# Calculated volumes per atom for crystals that contain cadmium

What follows is a table of volumes per atom for 16 crystals that contain cadmium, computed with PET-OMAD-S in UPET. The mean atomic mass is not a result of the calculations. It follows directly from the formula.

| crystal | volume per atom (Å³) | mean atomic mass (u) |
|---|---|---|
| CdHg2Te3 (C2) | 30.093 | 149.40 |
| MgZnCdHg3Te6 (P1) | 33.120 | 130.79 |
| Cd2SnTe3 (I4/mmm) | 28.139 | 121.05 |
| Mg2CdHg2Te5 (C222_1) | 34.012 | 120.02 |
| Cd4Te3Se (P-4m2) | 32.641 | 113.93 |
| KCdI3 (cubic perovskite) | 40.267 | 106.44 |
| ZnCd4Te3Se2 (Imm2) | 30.461 | 105.58 |
| LiCdAg2 (Heusler) | 16.903 | 83.77 |
| Cd4SeS3 (P3m1) | 25.555 | 78.10 |
| Zn6Cd2Te2SeS5 (Cmm2) | 22.994 | 69.47 |
| Zn2Cd2SeS3 (Cm) | 22.610 | 66.34 |
| GaCdSbS4 (I-4) | 24.705 | 61.73 |
| Mg4CdSe5 (I-4m2) | 26.558 | 60.45 |
| BeCdSn2P4 (I-4) | 22.108 | 60.34 |
| Y2CdS4 (I-42d) | 23.514 | 59.78 |
| ZnCd4O5 (R-3m) | 12.265 | 59.50 |

The volume per atom and the mean atomic mass mostly move together in this table, with a larger volume per atom usually meaning a higher mean atomic mass. An example that does not fit is KCdI3, whose volume per atom of 40.267 Å³ is larger than the 30.093 Å³ of CdHg2Te3, while its mean atomic mass, at 106.44 u, is lower than the 149.40 u of CdHg2Te3.